Tin-doped crystals: calculated substitution energy, distance to the site's neighbours, change in volume per atom and maximum gap near the Fermi level

The substitution energy, distance to the site's neighbours, change in volume per atom and maximum gap near the Fermi level of 13 tin-doped crystals were calculated with PBEsol in VASP 6.6.1, and the results are collected in the following table.

```
crystal   crystal structure                                                             defect  substitution energy (eV)  mean distance to neighbours (Å)  change in volume (%)  max. gap near the Fermi level (eV)
Al2SbAs                P3m1                                         Sn-doped, cell of 36 atoms                       1.6                            2.620                  1.29                                0.33
ZnGeP2                I-42d                                         Sn-doped, cell of 32 atoms                       1.5                            2.568                  2.16                                0.46
InAlSb2               I-42d                                         Sn-doped, cell of 32 atoms                       0.8                            2.712                  0.02                                0.46
CaLiSb               P4/nmm  Sn-doped, +1% biaxial strain in the (001) plane, cell of 24 atoms                       1.3                            3.060                  0.62                                0.50
Sc3Al2N5               R-3m                                         Sn-doped, cell of 40 atoms                       3.4                            2.172                  1.79                                0.50
CaMg2Bi2              P-3m1                                         Sn-doped, cell of 30 atoms                       0.8                            2.997                 −0.54                                0.51
GaIn2P3                P3m1                                         Sn-doped, cell of 24 atoms                       0.9                            2.538                  0.85                                0.51
CdGeP2                I-42d                                         Sn-doped, cell of 32 atoms                       0.1                            2.497                  1.61                                0.74
Al3AsP2                Imm2                                         Sn-doped, cell of 30 atoms                       1.8                            2.568                  1.10                                1.29
CdSb2O6               P-31m                                         Sn-doped, cell of 27 atoms                       1.6                            2.073                  0.20                                1.42
Ga2O3                  R-3c                                         Sn-doped, cell of 40 atoms                       2.4                            2.098                  3.17                                2.24
Al4GaN5                 R3m                                         Sn-doped, cell of 40 atoms                       3.3                            2.068                  2.00                                2.71
Al2SiO5                Pnnm                                         Sn-doped, cell of 32 atoms                       6.2                            2.190                  4.83                                3.04
```

If we order the crystals by maximum gap near the Fermi level, the distance to the site's neighbours mostly decreases along the list, so a larger maximum gap near the Fermi level tends to come with a smaller distance to the site's neighbours. A case that runs against it is Sn-doped Al3AsP2, whose maximum gap near the Fermi level of 1.29 eV exceeds the 0.50 eV of Sn-doped Sc3Al2N5, while its distance to the site's neighbours of 2.568 Å is larger than the value for Sn-doped Sc3Al2N5, 2.172 Å. Taking the 3 crystals that contain oxygen as one group, we find a mean maximum gap near the Fermi level of 2.23 eV, and for all other crystals 0.80 eV. The maximum gap near the Fermi level is largest for Sn-doped Al2SiO5, at 3.04 eV, and smallest for Sn-doped Al2SbAs, at 0.33 eV.

All defects considered here are neutral, and their energies are given for atoms exchanged with the pure elements.